For 9 crystals that contain copper, the formation energy and minimum optical phonon frequency given below were calculated with MACE-MPA-0 using MACE.

```json
[
  {"crystal": "InNiCu", "structure": "I4mm", "formation energy (eV/atom)": -0.0097, "min. optical phonon at Γ (cm⁻¹)": 137.73},
  {"crystal": "CdCuPb2O4", "structure": "P4/mmm", "formation energy (eV/atom)": -0.8883, "min. optical phonon at Γ (cm⁻¹)": -117.45},
  {"crystal": "Al3Cu", "structure": "Cu3Au type", "formation energy (eV/atom)": -0.0336, "min. optical phonon at Γ (cm⁻¹)": 101.19},
  {"crystal": "Co4CuPdPt2", "structure": "P2/m", "formation energy (eV/atom)": 0.0427, "min. optical phonon at Γ (cm⁻¹)": 47.10},
  {"crystal": "ZnCu2PbSe4", "structure": "I-42m", "formation energy (eV/atom)": -0.3229, "min. optical phonon at Γ (cm⁻¹)": 48.00},
  {"crystal": "AlFe2Cu", "structure": "Pmmm", "formation energy (eV/atom)": -0.0767, "min. optical phonon at Γ (cm⁻¹)": 113.79},
  {"crystal": "Cu4SiP10", "structure": "R3m", "formation energy (eV/atom)": -0.0976, "min. optical phonon at Γ (cm⁻¹)": 85.34},
  {"crystal": "Al2Co3Cu3", "structure": "Fmmm", "formation energy (eV/atom)": -0.1676, "min. optical phonon at Γ (cm⁻¹)": 37.44},
  {"crystal": "Ti4FeCuIr2", "structure": "R-3m", "formation energy (eV/atom)": -0.5889, "min. optical phonon at Γ (cm⁻¹)": 36.21}
]
```

The minimum optical phonon frequency and the formation energy tend to rise together: a higher minimum optical phonon frequency usually means a higher formation energy. The tendency does not hold for AlFe2Cu and Co4CuPdPt2. Although AlFe2Cu has the higher minimum optical phonon frequency, 113.79 cm⁻¹ compared with 47.10 cm⁻¹, its formation energy of -0.0767 eV/atom is lower than the 0.0427 eV/atom of Co4CuPdPt2. The minimum optical phonon frequency ranges from -117.45 cm⁻¹ for CdCuPb2O4 to 137.73 cm⁻¹ for InNiCu. Read the negative entries in the frequency table as imaginary frequencies. They mean the structure is not stable in the form shown. Whether every crystal listed here can actually be made is not settled by these calculations, and some are purely hypothetical.